The minimum direct gaps of crystals of space group R3

The entries of the following table give the minimum direct gaps of 9 crystals of space group R3, as computed with PW91 in FLEUR MaX-R8.1. The geometries were taken from an earlier relaxation with PBE. The column for the mean atomic mass requires no calculation, as its values are determined by the chemical formula alone.

| crystal | minimum direct gap (eV) | mean atomic mass (u) |
|---|---|---|
| ScAl3O6 | 5.205 | 22 |
| Al3GaO6 | 4.652 | 25 |
| LuSc2AlO6 | 4.451 | 39 |
| AlGa3O6 | 3.220 | 33 |
| ScGa3O6 | 3.213 | 35 |
| Al3BiO6 | 2.835 | 39 |
| ScIn3O6 | 2.150 | 49 |
| AlGaIn2O6 | 1.986 | 42 |
| Li2NbBiO6 | 1.505 | 41 |

At 5.205 eV, the minimum direct gap of ScAl3O6 is largest among these crystals, and at 1.505 eV, that of Li2NbBiO6 is smallest. Sorting the crystals by mean atomic mass reveals a general tendency for the minimum direct gap to be smaller where the mean atomic mass is higher. The trend does not hold for every pair. For ScIn3O6 the mean atomic mass is 49 u, higher than the 41 u of Li2NbBiO6, but the minimum direct gap of ScIn3O6 is 2.150 eV, which is larger than the 1.505 eV found for Li2NbBiO6. Averaged over the 6 crystals that contain aluminium, the minimum direct gap is 3.725 eV, compared with 2.289 eV for the others. The minimum direct gap decreases monotonically along ScAl3O6 5.205 eV, ScGa3O6 3.213 eV, ScIn3O6 2.150 eV, in which one element is replaced by the next heavier member of its group.